## Table of minimum direct gaps for crystals that contain manganese

Listed are 8 crystals that contain manganese and their minimum direct gaps. The calculations used PBE and were carried out in CP2K. The structures were relaxed with a different method, PBEsol, before these calculations. The mean atomic mass is taken from the formula of each crystal. It is not a result of the calculations.

```
crystal    structure  mean atomic mass (u)  minimum direct gap (eV)
NaMn3CrO8        P-1                  28.3                     0.31
CaMnO3        I4/mcm                  28.6                     0.74
MnCdO3        I4/mcm                  43.1                     0.43
MnF2          rutile                  31.0                     2.40
MnO2            Pnma                  29.0                     0.97
MnGeO3           R-3                  35.1                     1.23
Mn3CrAgO8       C2/m                  34.8                     0.47
TiMnO3           R-3                  30.2                     1.38
```

Between the mean atomic mass and the minimum direct gap, this table shows no clear connection. At one end of the minimum direct gap column stands MnF2 with 2.40 eV. At the other end stands NaMn3CrO8 with 0.31 eV.